**Calculated effective hole mass, lattice parameter c and band gap of crystals of space group I4mm that contain chlorine**

The table below lists the calculated effective hole mass, lattice parameter c and band gap of 9 crystals of space group I4mm that contain chlorine, obtained with PBE in VASP 6.6.1.

```
crystal        hole mass (mₑ)    c (Å)  band gap (eV)
Cs2SnICl5                 1.3  10.6603            1.7
Cs2InBiBr5Cl              0.1  11.7076            0.9
Cs2InBiBrCl5              0.2  11.8260            1.4
La3BiCl4O4                2.2  14.2234            4.0
BaSr3Cl4F4                2.1  14.2452            5.8
Ba3SrCl4F4                1.8  14.5066            5.5
Sr4H4Br3Cl                0.8  14.7686            3.9
In4Tl4IBr4Cl3             0.5  16.4056            1.7
In4Tl4I3Br4Cl             0.4  16.7325            1.6
```

Of all entries, La3BiCl4O4 shows the largest effective hole mass, 2.2 mₑ, and Cs2InBiBr5Cl the smallest, 0.1 mₑ. There is a general trend for the effective hole mass to be larger where the band gap is larger.

Not every crystal follows this pattern. Compare BaSr3Cl4F4 and La3BiCl4O4, whose band gap values are 5.8 eV and 4.0 eV, respectively. Although the band gap of BaSr3Cl4F4 is larger, its effective hole mass (2.1 mₑ) is smaller than that of La3BiCl4O4 (2.2 mₑ). Taken as a group, the 5 crystals that contain bromine show a mean effective hole mass of 0.4 mₑ. For the remaining crystals the mean is 1.9 mₑ.